Crystals that contain scandium: calculated density of states near the Fermi level and mean nearest-neighbour distance

Listed below are 6 crystals that contain scandium together with their density of states near the Fermi level and mean nearest-neighbour distance, as calculated with PBEsol+U in VASP. The mean atomic mass is included for reference. It comes from the formula, not from the calculations.

```
crystal,mean atomic mass (u),DOS within 0.2 eV of the Fermi level (states/eV per atom),mean nearest-neighbour distance (Å)
MgSc (CsCl type),34.6,1.2,3.086
ScAg (CsCl type),76.4,0.8,2.931
ScAl (CsCl type),36.0,0.4,2.898
ScWO4 (Cmmm),48.8,0.4,1.973
CuScO2 (P4/mmm),35.1,0.3,2.013
Sr2ScVO6 (P4/mmm),36.7,0.1,2.078
```

Of the crystals in the table, MgSc has the largest mean nearest-neighbour distance, at 3.086 Å, and ScWO4 the smallest, at 1.973 Å. Crystals with a higher density of states near the Fermi level mostly show a larger mean nearest-neighbour distance too, even if a few do not follow this pattern. One exception is ScWO4: its density of states near the Fermi level of 0.4 states/eV per atom is higher than that of Sr2ScVO6 (0.1 states/eV per atom), but its mean nearest-neighbour distance, 1.973 Å, is smaller than the 2.078 Å of Sr2ScVO6.